The distance to the site's neighbours, change in volume per atom and substitution energy of beryllium-doped crystals

The table below lists the distance to the site's neighbours, change in volume per atom and substitution energy of 15 beryllium-doped crystals. All values were calculated with PET-OMat-S in UPET.

```
crystal       crystal structure                      defect  mean distance to neighbours (Å)  change in volume (%)  substitution energy (eV)
InP                 zinc blende  Be-doped, cell of 32 atoms                           2.2488                 -3.26                       0.4
Ga7Sb3As3P                   P1  Be-doped, cell of 28 atoms                           2.3682                 -2.40                       0.4
Ga3In2AsN4                   P1  Be-doped, cell of 30 atoms                           1.8191                 -2.40                       0.2
LiTaO3                      R3c  Be-doped, cell of 40 atoms                           2.2100                 -2.33                       0.5
Ga2SbAs                   P-4m2  Be-doped, cell of 32 atoms                           2.3957                 -2.10                       0.4
AlGaIn2As4                  I-4  Be-doped, cell of 32 atoms                           2.3078                 -1.92                       0.8
Ga6SbAs5                   P31m  Be-doped, cell of 36 atoms                           2.3327                 -1.86                       0.4
ZnTe                zinc blende  Be-doped, cell of 32 atoms                           2.4961                 -1.57                       0.3
Al5Ga2Sb2As5                R3m  Be-doped, cell of 42 atoms                           2.3890                 -1.31                       0.7
Ni                          fcc  Be-doped, cell of 27 atoms                           2.4405                 -1.03                      -0.7
SiC                      P6_3mc  Be-doped, cell of 48 atoms                           1.9192                 -0.16                       3.3
SnS                        Pnma  Be-doped, cell of 32 atoms                           2.0399                 -0.05                      -0.4
SiO2                   P4_2/mnm  Be-doped, cell of 48 atoms                           1.8353                  0.15                       5.1
Li3BS3                     Pnma  Be-doped, cell of 28 atoms                           2.0166                  1.09                       0.1
SnS2                   I4_1/amd  Be-doped, cell of 24 atoms                           2.4321                  1.98                       1.4
```

No clear trend links the substitution energy to the change in volume per atom here.

The defect energies are for neutral defects. They assume that atoms are exchanged with the pure elements.